# Calculated bulk modulus, formation energy and Young's modulus of crystals of space group Imm2

The table lists the bulk modulus, formation energy and Young's modulus of 20 crystals of space group Imm2. All values were calculated with MACE-MPA-0 in MACE.

| crystal | bulk modulus (GPa) | formation energy (eV/atom) | Young's modulus (GPa) |
|---|---|---|---|
| HfPtSe2S2 | 39.35 | −0.804 | 40.6 |
| CsRbAl2As2O7 | 43.77 | −2.268 | 51.1 |
| Al2Ga2InSb5 | 48.68 | −0.152 | 61.2 |
| MnCrSe2 | 56.61 | −0.347 | 64.5 |
| Zn7SeS6 | 68.68 | −0.799 | 79.6 |
| Ge2N2O | 75.19 | −0.608 | 114.3 |
| Ga3AsP2 | 78.27 | −0.410 | 107.8 |
| In3SbN2 | 79.12 | 0.143 | 63.6 |
| Al3Ga2AsP4 | 88.52 | −0.521 | 109.6 |
| Si4SnPbC4 | 135.32 | 0.182 | 126.6 |
| Si6GeSn2C7 | 135.56 | 0.328 | 162.1 |
| CoNi2Si3Ge3 | 138.30 | −0.252 | 118.0 |
| LaSmPt2Rh2 | 142.50 | −0.918 | 119.3 |
| TaNbSb2 | 147.55 | −0.007 | 183.1 |
| Hf2Ti4TaNbO16 | 180.84 | −3.210 | 214.1 |
| Ti2NbCN2 | 274.58 | −1.302 | 414.8 |
| CoTc3 | 293.94 | 0.032 | 269.9 |
| TiV2W3N6 | 357.55 | −0.724 | 412.1 |
| Ti2VW3N6 | 360.56 | −0.823 | 416.8 |
| W3MoC4 | 458.86 | −0.114 | 586.1 |

The largest value of the formation energy is 0.328 eV/atom, for Si6GeSn2C7. The smallest is −3.210 eV/atom, for Hf2Ti4TaNbO16. There is no clear link between the bulk modulus and the formation energy here. Split the table into the 3 crystals that contain oxygen and the rest. The mean formation energy is −2.029 eV/atom for the first group and −0.382 eV/atom for the second.